### Crystals that contain copper and their calculated formation energy, density and mean nearest-neighbour distance

We calculate the formation energy, density and mean nearest-neighbour distance of 10 crystals that contain copper with PET-OMat-S, using UPET 0.3.1, and collect the values in the table below.

```
crystal              formation energy (eV/atom)  density (g/cm³)  mean nearest-neighbour distance (Å)
CuSn2 (I4/mcm)                           0.0143              7.9                               2.8469
Mn3Cu3Sn2 (P4mm)                         0.0727              8.4                               2.7217
CrCuSe2 (R-3m)                          −0.2411              6.4                               2.5943
SrCu4As2 (R-3m)                         −0.3439              6.8                               2.5577
MnFeNi3Cu3 (P-4m2)                       0.0203              8.5                               2.5284
Mg2CdCu3As4 (P-42m)                     −0.0520              5.2                               2.5255
CoCu3 (R-3m)                             0.0747              9.0                               2.5205
Ni2Cu3Ag (Pm)                            0.0999              9.3                               2.5176
MnCuAs (P4/nmm)                         −0.0212              7.4                               2.4801
CuBSe2 (I-42d)                          −0.1081              5.6                               2.1749
```

Where the formation energy is higher, the density is mostly higher too. Mg2CdCu3As4 and SrCu4As2 go against this tendency: Mg2CdCu3As4 has the higher formation energy (−0.0520 eV/atom against −0.3439 eV/atom), yet its density is lower (5.2 g/cm³ against 6.8 g/cm³). The formation energy is highest for Ni2Cu3Ag, at 0.0999 eV/atom, and lowest for SrCu4As2, at −0.3439 eV/atom.